# Table of band gaps for crystals that contain barium

Listed are 16 crystals that contain barium and their band gaps. The calculations used LDA (VWN) and were carried out in FLEUR MaX-R8.1. The structures were relaxed with a different method, LDA, before these calculations. The mean atomic mass comes from the formula alone, not from the calculations.

\begin{tabular}{lrr}
\hline
crystal & mean atomic mass (u) & band gap (eV) \\
\hline
BaNaZrNbO6 (F-43m) & 44.0 & 2.3 \\
BaSrTiSnO6 (F-43m) & 48.8 & 3.2 \\
BaSrZr2O6 (Amm2) & 50.3 & 3.3 \\
BaNaZrTaO6 (F-43m) & 52.8 & 2.7 \\
Ba2TiSnO6 (Fm-3m) & 53.7 & 3.1 \\
BaNaZrBiO6 (F-43m) & 55.7 & 1.6 \\
BaZr2PbO6 (Amm2) & 62.3 & 3.4 \\
BaClF (half-Heusler) & 63.9 & 5.8 \\
BaHI (P4/nmm) & 88.4 & 2.2 \\
BaGe3 (P6\_3/mmc) & 88.8 & 0.0 \\
Ba2Sr4SnPbO2 (P-4m2) & 98.3 & 0.0 \\
BaGe2Sn (Cmcm) & 100.3 & 0.0 \\
Ba3Sr3SnPbO2 (P-4m2) & 103.3 & 0.0 \\
Ba5SrSnPbO2 (P4/mmm) & 113.2 & 0.0 \\
Ba6SnPbO2 (P4/mmm) & 118.2 & 0.0 \\
BaSn3 (P6\_3/mmc) & 123.4 & 0.0 \\
\hline
\end{tabular}

The band gap mostly runs against the mean atomic mass. A higher mean atomic mass usually comes with a smaller band gap. Compare BaClF with BaNaZrNbO6. With 63.9 u against 44.0 u, BaClF has the higher mean atomic mass. Its band gap, however, is larger, at 5.8 eV against 2.3 eV. The mean band gap is 0.8 eV for the 8 crystals that contain tin and 2.7 eV for all others.